Band gaps: values for crystals of space group Pm

Listed here are 15 crystals of space group Pm with their band gaps. The values were calculated with PBEsol, using GPAW. Structural relaxation had been carried out earlier with r2SCAN. Mean atomic masses are derived from the formulae, not from the calculations.

```
crystal        band gap (eV)  mean atomic mass (u)
CuAgPdSn               0.000                  99.1
Zr2HfTiSi4             0.000                  65.1
Bi3As5Te6              0.000                 126.2
Al2GaIn5Sb5P3          0.000                  87.5
Pd4Ir4Si7Ge            0.000                  91.5
Ga2In3Tl3C6            0.000                  83.5
ZrHfTi2Si2Ge2          0.000                  70.9
TaNb2AsO10             0.160                  43.0
Ge3Sn3N8               0.693                  49.0
ZnCd3S4                1.129                  66.4
ZrSi2GeO8              1.226                  29.0
Hf3Ge3N8               1.296                  61.8
Ta3VO10                1.331                  53.8
Mg3Zn2CdS6             2.048                  42.4
Si2SnN4                2.185                  33.0
```

On the whole, the mean atomic mass is lower where the band gap is larger. Compared with TaNb2AsO10, Hf3Ge3N8 has the larger band gap (1.296 eV against 0.160 eV) and yet the higher mean atomic mass (61.8 u against 43.0 u). A mean band gap of 1.391 eV is found for the 3 crystals that contain nitrogen, and one of 0.491 eV for the remainder.

With PBEsol, calculated band gaps are generally smaller than those measured.